### Overview of surface energy, minimum direct gap, electron affinity and ionisation energy in films with (10-10) faces

The values below are surface energy, minimum direct gap, electron affinity and ionisation energy of 7 films with (10-10) faces, computed with PBEsol as implemented in GPAW 26.7.0.

```
crystal          crystal structure    film  surface energy (J/m²)  minimum direct gap (eV)  electron affinity (eV)  ionisation energy (eV)
MgO(10-10)                wurtzite  17.2 Å                    1.4                     3.06                    2.56                   5.479
NaSrAs(10-10)                P-62m   6.7 Å                    0.7                     0.33                    2.66                   2.961
GaAs(10-10)               wurtzite  13.9 Å                    0.6                     0.83                    4.08                   4.902
AlSb(10-10)               wurtzite  11.3 Å                    0.6                     1.10                    3.74                   4.758
Cs5RbCl6(10-10)              P-3m1   8.4 Å                    0.3                     3.56                    1.86                   5.377
K2GeF6(10-10)                P-3m1   4.9 Å                    0.2                     5.94                    1.19                   7.079
LiBr(10-10)               wurtzite   3.6 Å                    0.2                     5.34                    1.88                   7.220
```

The electron affinity ranges from 1.19 eV for K2GeF6(10-10) to 4.08 eV for GaAs(10-10). In this table, the minimum direct gap tends to fall as the electron affinity rises. The tendency does not hold for GaAs(10-10) and NaSrAs(10-10). With 4.08 eV against 2.66 eV, GaAs(10-10) leads in electron affinity, while its minimum direct gap of 0.83 eV is larger than the 0.33 eV of NaSrAs(10-10).